## On the density of states near the Fermi level and Fermi velocity of crystals that contain carbon

For 11 crystals that contain carbon, the density of states near the Fermi level and Fermi velocity were calculated with rev-vdW-DF2 in Quantum ESPRESSO 7.5, and the results are collected in the following table. Unlike the other quantities, the mean atomic mass follows from the formula and is not a calculated result. Whether each of these crystals can actually be made is not established by such calculations. Some are known only as computed structures.

```
crystal  structure  mean atomic mass (u)  DOS within 0.2 eV of the Fermi level (states/eV per atom)  mean Fermi velocity (×10⁵ m/s)
HgTe2C         R3m                116.95                                                       0.52                            4.51
SiPb2C        Pmm2                113.62                                                       0.35                            8.37
TaC            R3m                 96.48                                                       0.35                            3.20
HfGeSnC        R3m                 95.46                                                       0.38                            7.04
CdTe2C         R3m                 94.91                                                       0.47                            4.75
ZnTe2C         R3m                 83.15                                                       0.40                            4.83
GePbCS         R3m                 80.98                                                       0.49                            5.33
SnC        WC type                 65.36                                                       0.47                            7.98
VInGeC         R3m                 62.60                                                       0.34                            3.35
ZrBeTeC        R3m                 59.96                                                       0.71                            3.72
B2TeC          R3m                 40.31                                                       0.21                            8.48
```

At one end of the range lies B2TeC, with a Fermi velocity of 8.48 ×10⁵ m/s, and at the other end lies TaC, with a Fermi velocity of 3.20 ×10⁵ m/s. The values of the Fermi velocity are scattered without apparent order when they are set against the density of states near the Fermi level. In the series ZnTe2C 4.83 ×10⁵ m/s, CdTe2C 4.75 ×10⁵ m/s, HgTe2C 4.51 ×10⁵ m/s, in which a single element is replaced by the next one down its group, the Fermi velocity falls at each step.